## A computational survey of volume per atom, shear modulus and Poisson's ratio in crystals of four elements

Calculated values of the volume per atom, shear modulus and Poisson's ratio are presented for 8 crystals of four elements. The calculations were carried out with SevenNet at the SevenNet-l3i5+D3(BJ) level.

```
crystal,volume per atom (Å³),shear modulus (GPa),Poisson's ratio
InBiPCl (R3m),27.10,9,0.38
MgZn2Cd3Te6 (P3m1),32.34,12,0.37
LaY3I4O4 (I4mm),24.17,19,0.25
ScVPb2O6 (Amm2),13.60,28,0.35
Sc2AlGaS6 (Cm),19.75,29,0.31
ZrHfSn2O8 (C222),14.20,39,0.39
ScAlCu2O4 (P-3m1),11.32,50,0.35
BaSrZr2O6 (Pmm2),14.87,78,0.28
```

Values of the volume per atom range from 11.32 Å³ for ScAlCu2O4 to 32.34 Å³ for MgZn2Cd3Te6. On the whole, the data show an inverse tendency, with a smaller volume per atom mostly found alongside a higher shear modulus. One exception is BaSrZr2O6 relative to ScVPb2O6. The shear modulus is 78 GPa for BaSrZr2O6 and 28 GPa for ScVPb2O6, but the volume per atom of BaSrZr2O6, 14.87 Å³, is larger than the 13.60 Å³ of ScVPb2O6. Averaged over the 5 crystals that contain oxygen, the volume per atom is 15.63 Å³. For the other crystals the mean is 26.40 Å³.